### Transverse speed of sound and bulk modulus calculated for crystals of space group Cmmm that contain germanium

Calculations with PET-OMAD-S in UPET provided the transverse speed of sound and bulk modulus of the 11 crystals of space group Cmmm that contain germanium listed here. Mean atomic masses are obtained from the chemical formula, not from the calculations.

<table>
<tr><th>crystal</th><th>mean atomic mass (u)</th><th>transverse speed of sound (km/s)</th><th>bulk modulus (GPa)</th></tr>
<tr><td>Pt4SiGe</td><td>146.8</td><td>1.82</td><td>204.4</td></tr>
<tr><td>Pt6Si2Ge</td><td>144.4</td><td>1.92</td><td>208.6</td></tr>
<tr><td>BaHfInGe2</td><td>115.2</td><td>1.61</td><td>57.3</td></tr>
<tr><td>WSiGe</td><td>94.9</td><td>3.71</td><td>201.3</td></tr>
<tr><td>TaWSi2Ge2</td><td>94.4</td><td>3.50</td><td>182.2</td></tr>
<tr><td>WMoSi2Ge2</td><td>80.2</td><td>3.96</td><td>194.6</td></tr>
<tr><td>TiNbGe2</td><td>71.5</td><td>2.46</td><td>136.4</td></tr>
<tr><td>ZrGeO4</td><td>38.0</td><td>4.26</td><td>215.1</td></tr>
<tr><td>Si2GeSnO8</td><td>31.3</td><td>5.05</td><td>245.5</td></tr>
<tr><td>Si3GeO8</td><td>23.7</td><td>6.23</td><td>268.6</td></tr>
<tr><td>Li7Ge2</td><td>21.5</td><td>3.17</td><td>31.5</td></tr>
</table>

Si3GeO8 shows the highest transverse speed of sound in the table, 6.23 km/s, while BaHfInGe2 shows the lowest, 1.61 km/s. As a tendency, the transverse speed of sound is lower for the crystals with a higher mean atomic mass. WSiGe does not follow this tendency: its mean atomic mass is higher than that of TiNbGe2 (94.9 u compared with 71.5 u), yet its transverse speed of sound is higher (3.71 km/s compared with 2.46 km/s). The same holds for WMoSi2Ge2 relative to Li7Ge2: the mean atomic mass is higher for WMoSi2Ge2 (80.2 u vs. 21.5 u), whereas the transverse speed of sound is higher (3.96 km/s vs. 3.17 km/s).